**Crystals that contain nickel: net spin moments per atom**

The calculations cover 12 crystals that contain nickel. They were run with optB88-vdW in SIESTA 5.4.2. The table collects the resulting net spin moments per atom. These calculations use structures that were relaxed with PBEsol. Mean atomic mass needs no calculation of the crystal. The formula fixes it.

| crystal | structure | mean atomic mass (u) | net moment per atom (μB) |
|---|---|---|---|
| Al2CoNi3 | P4mm | 48.2 | 0.1 |
| NiPd2Pt | Pmm2 | 116.7 | 0.4 |
| CoNi2Cu2 | I4/mmm | 60.7 | 0.5 |
| Fe2Ni4PtIr | Pmm2 | 91.7 | 1.1 |
| MnNiPd2 | Pmm2 | 81.6 | 1.1 |
| Co4NiPt2 | C2/m | 97.8 | 1.2 |
| Co3Ni2Rh | Amm2 | 66.2 | 1.2 |
| Fe2CoNi4Pt | Pmm2 | 75.1 | 1.3 |
| Fe2NiPt | Pmmm | 91.4 | 1.6 |
| Fe2CoNi | Pmma | 57.3 | 1.7 |
| Fe4Co2NiPd | Pmma | 63.3 | 1.8 |
| Fe8Co4NiPd3 | Pmm2 | 66.3 | 1.8 |

The mean atomic mass and the net spin moment per atom show no clear relation in this table. Split the table into two groups. The 6 crystals that contain iron average 1.6 μB in net spin moment per atom. The rest average 0.8 μB.